Calculated values (PET-MAD-S 1.6, UPET 0.3.1) of the formation energy and minimum optical phonon frequency are tabulated for 11 crystals that contain boron.

| crystal | structure | formation energy (eV/atom) | min. optical phonon at Γ (cm⁻¹) |
|---|---|---|---|
| Ag2B | rutile | 0.79 | 29.1 |
| Hg2B | rutile | 0.73 | −168.2 |
| Tl2MoB2 | Imm2 | 0.67 | 20.1 |
| CdGeB4 | Pmmm | 0.55 | −106.3 |
| Al2InBAs4 | R3m | −0.22 | 45.6 |
| Sc3B5As8 | Pm | −0.25 | 62.2 |
| ScIn2BN4 | P3m1 | −0.38 | −314.7 |
| ThVB4 | Cmmm | −0.72 | 127.9 |
| ZrHfB2 | Pmc2_1 | −0.85 | 122.3 |
| B8PN7 | Pm | −0.97 | 274.5 |
| YSc3BN5 | R3m | −1.30 | −549.4 |

Sorting by the minimum optical phonon frequency gives no clear ordering of the formation energy. The minimum optical phonon frequency of B8PN7, 274.5 cm⁻¹, is the highest minimum optical phonon frequency in the table. At the other end stands YSc3BN5 with −549.4 cm⁻¹. Imaginary phonon frequencies are recorded in the table with a negative sign. Any such entry shows that the structure is not stable in this form.